We calculated the band gaps of 16 crystals of four elements at the HSE06 level with VASP. The values are listed in the table below. Prior to these calculations, the geometries were optimised with r2SCAN. We note that the mean atomic mass follows from the composition and was not computed.

| crystal | structure | mean atomic mass (u) | band gap (eV) |
|---|---|---|---|
| BiSbTe2S | Cm | 123.6 | 0.905 |
| Ba2CuAuAs2 | P-6m2 | 114.2 | 0.000 |
| Zn3HgTe2Se2 | Pm | 101.2 | 1.079 |
| Zn6Te3Se2S | P3m1 | 80.4 | 1.436 |
| La2TeSO2 | Aem2 | 78.2 | 0.763 |
| HfTiPt2S8 | C2/m | 72.7 | 1.140 |
| Al2In3As3P2 | R3m | 68.5 | 1.444 |
| Ba2LuSbO6 | Fm-3m | 66.7 | 5.359 |
| Ba2TaInO6 | Fm-3m | 66.6 | 5.870 |
| YCu3Bi2O6 | C2/m | 66.1 | 2.824 |
| HfAl2PbO6 | R32 | 53.6 | 3.491 |
| LuScAl2S6 | P2_1/c | 46.6 | 1.936 |
| NaLaZr2O6 | P4/mmm | 44.0 | 4.666 |
| Ca6SiSnO2 | P4/mmm | 41.9 | 0.425 |
| RbAlC2O6 | R-3 | 23.2 | 6.708 |
| CaZnC2O6 | R-3 | 22.5 | 6.160 |

The band gap ranges from 0.000 eV for Ba2CuAuAs2 to 6.708 eV for RbAlC2O6. On the whole, the band gap tends to be smaller where the mean atomic mass is higher. Al2In3As3P2 and Ca6SiSnO2 provide a counterexample. The mean atomic mass of Al2In3As3P2 is higher (68.5 u against 41.9 u), but the band gap of Al2In3As3P2 is larger (1.444 eV against 0.425 eV). No conclusion about the synthesis of these crystals can be drawn from calculations of this type, and some of the structures exist only on paper.